# Films that contain oxygen and their calculated electron affinity and band gap

The following table holds calculated values. It gives the electron affinity and band gap for 13 films that contain oxygen. The calculations used rev-vdW-DF2 in VASP. The geometries come from an earlier relaxation with PBEsol, a separate method.

\begin{tabular}{lrrrr}
\hline
crystal & crystal structure & film & electron affinity (eV) & band gap (eV) \\
\hline
CsCuO(100) & Cmcm & 11.8 Å & 1.91 & 0.5 \\
Al2O3(0001) & R-3c & 6.5 Å & 2.36 & 5.0 \\
HfO2(100) & P4\_2/nmc & 5.3 Å & 2.51 & 2.4 \\
LiSiNO(100) & Pca2\_1 & 10.4 Å & 2.67 & 3.5 \\
Ba2LaSbO6(010) & C2/m & 9.1 Å & 3.59 & 1.7 \\
MgZnO2(10-10) & R-3m & 5.2 Å & 3.63 & 0.6 \\
ZrO2(100) & Pca2\_1 & 13.1 Å & 3.93 & 3.6 \\
WPbO4(001) & I4\_1/a & 9.0 Å & 4.17 & 3.0 \\
HfTiO4(100) & C2/m & 10.0 Å & 4.24 & 2.0 \\
Ga2O3(0001) & R-3c & 9.0 Å & 4.32 & 2.9 \\
NbCuO3(11-20) & R-3c & 10.3 Å & 4.92 & 0.9 \\
Zn3CdO4(100) & – & 11 Å, Cd at the surface & 5.12 & 0.7 \\
MgPbO3(11-20) & R3c & 10.8 Å & 6.32 & 0.9 \\
\hline
\end{tabular}

In this table, the band gap and the electron affinity show no clear relation.